Films with (10-11) faces: calculated work function and surface energy

I ran PBEsol calculations in VASP for 13 films with (10-11) faces, and the table below gives the work function and surface energy that came out of them.

| crystal | crystal structure | film | work function (eV) | surface energy (J/m²) |
|---|---|---|---|---|
| PdRh(10-11) | R-3m | 4.7 Å | 5.23 | 2.2 |
| CdIr4(10-11) | R-3m | 4.7 Å | 5.11 | 2.4 |
| Fe2Ni(10-11) | CdI2 type | 9.9 Å | 4.98 | 2.4 |
| Te(10-11) | P3_221 | 11.6 Å | 4.61 | 0.4 |
| In4Te3(10-11) | R-3m | 3.7 Å | 4.42 | 0.4 |
| GeP3(10-11) | R-3m | 5.1 Å | 4.16 | 0.5 |
| Mo2N(10-11) | R-3m | 12.3 Å | 4.01 | 2.6 |
| Zr(10-11) | hcp | 12.1 Å | 3.94 | 1.7 |
| CaSi2(10-11) | R-3m | 19.4 Å | 3.89 | 1.0 |
| SrAl2Si2(10-11) | P-3m1 | 13.0 Å | 3.61 | 0.7 |
| Mg3Cd(10-11) | P6_3/mmc | 3.7 Å | 3.60 | 0.9 |
| LaAu2(10-11) | P6/mmm | 13.5 Å | 3.33 | 0.8 |
| LaCu2(10-11) | P6/mmm | 10.5 Å | 2.65 | 1.0 |

No crystal in the table has a work function above that of PdRh(10-11), which is 5.23 eV, or below that of LaCu2(10-11), which is 2.65 eV. I looked for a link between the work function and the surface energy, but within this table there is none that stands out. Although the work function of Mo2N(10-11) (4.01 eV) is close to that of Zr(10-11) (3.94 eV), the two crystals are quite far apart in surface energy, with 2.6 J/m² against 1.7 J/m².